The 19 films that contain cobalt in the table come with their surface energy, density of states near the Fermi level and net spin moment per atom. These are PBEsol results from VASP.

```
crystal,crystal structure,film,surface energy (J/m²),DOS within 0.2 eV of the Fermi level (states/eV per atom),net moment per atom (μB)
ThCo2Sn2(100),P4/nmm,4.4 Å,1.1,0.9,0.0
CoCuAg2(100),Ama2,8.6 Å,1.3,0.9,0.4
CoRuSi2(001),P2_1,9.2 Å,2.1,0.5,0.0
AlCo2Cu2(110),Imm2,8.3 Å,1.8,0.8,0.5
FeCo(001),Imma,15.9 Å,2.6,0.8,2.2
Co3Rh(311),Cu3Au type,4.3 Å,2.7,1.3,1.6
Co2Ni(0001),CdI2 type,18.0 Å,2.7,1.1,1.3
CoCuPt(11-20),P3m1,6.6 Å,2.2,1.1,0.7
Al2Co3Cu3(10-10),R-3m,4.7 Å,1.9,0.8,0.4
Co6Ir(100),C2/m,12.4 Å,2.6,1.2,1.5
MnFe2Co(110),P4mm,7.9 Å,2.9,1.2,2.1
TiTaCoRu(110),P4mm,6.4 Å,2.4,0.8,0.1
Co2Sb(100),P4/nmm,7.4 Å,1.5,1.3,0.7
ZrCoH3(100),Cmcm,5.3 Å,2.1,0.4,0.1
Co2Ni2Cu(10-11),R-3m,4.2 Å,2.6,1.3,1.0
Co3Mo(111),Cu3Au type,4.1 Å,2.7,1.3,0.5
CoPt(11-20),WC type,6.7 Å,2.5,1.4,1.2
AlCoCuW(110),P4mm,3.9 Å,2.2,0.9,0.2
Fe3CoNiPd(010),Amm2,3.6 Å,2.4,1.1,1.9
```

Of all entries, MnFe2Co(110) has the highest surface energy, 2.9 J/m². ThCo2Sn2(100) has the lowest one, 1.1 J/m². Crystals with a higher surface energy mostly have a larger net spin moment per atom as well. TiTaCoRu(110) breaks the pattern when set beside Co2Sb(100). Its surface energy is higher (2.4 J/m² against 1.5 J/m²). Its net spin moment per atom, however, is smaller (0.1 μB against 0.7 μB).